For 7 crystals that contain tantalum, the table gives the density of states near the Fermi level, degree of spin polarisation near the Fermi level and maximum atomic spin moment as calculated with PBE. The calculations were run in SIESTA 5.4.2. The calculations start from structures that were relaxed earlier with PBEsol.

```
crystal      structure  DOS within 0.2 eV of the Fermi level (states/eV per atom)  degree of spin polarisation (%)  max. spin moment of an atom (μB)
Ti2Ta3Sn2C3       P3m1                                                        0.8                               29                             0.810
Ta2CoMo        Heusler                                                        0.7                               42                             0.856
TiTaO4           P-4m2                                                        0.7                               84                             0.689
TaVSe5            I4mm                                                        0.6                               26                             0.789
TaCrTe4           Cmmm                                                        0.5                               29                             2.656
HfTaCrN3          Imm2                                                        0.4                                3                             2.305
TaMnB4             R3m                                                        0.4                               18                             1.472
```

- The density of states near the Fermi level mostly follows the degree of spin polarisation near the Fermi level, so that a higher degree of spin polarisation near the Fermi level tends to come with a higher density of states near the Fermi level.
- This does not hold for Ta2CoMo and Ti2Ta3Sn2C3. Although Ta2CoMo has the higher degree of spin polarisation near the Fermi level of the two (42 % against 29 %), its density of states near the Fermi level is lower, at 0.7 states/eV per atom against 0.8 states/eV per atom.
- The highest degree of spin polarisation near the Fermi level in the table belongs to TiTaO4 (84 %), and the lowest to HfTaCrN3 (3 %).